### Crystals that contain carbon: density and maximum zone-centre phonon frequency without LO shift

The following table gives calculated values of density and maximum zone-centre phonon frequency without LO shift for 9 crystals that contain carbon. All values were obtained with LDA in VASP.

```
crystal	density (g/cm³)	max. phonon at Γ, no LO shift (cm⁻¹)
YAg3C (Pm-3m)	8.61	442
GeSn2C (P3m1)	6.24	534
Ga2CO (P-6m2)	6.15	545
TaNb2CN2 (Immm)	10.69	679
TiVC2 (P4/mmm)	5.60	708
HfSiC2 (R3m)	7.52	790
GeSiC2 (P3m1)	4.74	809
HfSi7C8 (P3m1)	4.53	925
LiNiBC (P4/nmm)	3.52	1249
```

LiNiBC stands at the upper end of the range, with a maximum zone-centre phonon frequency without LO shift of 1249 cm⁻¹, and YAg3C at the lower end, with 442 cm⁻¹. A higher density is, for the most part, accompanied by a lower maximum zone-centre phonon frequency without LO shift. TaNb2CN2 departs from this trend. Its density is higher than that of GeSn2C (10.69 g/cm³ against 6.24 g/cm³), yet its maximum zone-centre phonon frequency without LO shift is higher (679 cm⁻¹ against 534 cm⁻¹). The comparison of HfSiC2 with Ga2CO likewise departs from the trend. Here HfSiC2 exhibits the higher density (7.52 g/cm³ versus 6.15 g/cm³), yet its maximum zone-centre phonon frequency without LO shift of 790 cm⁻¹ is higher than the 545 cm⁻¹ found for Ga2CO.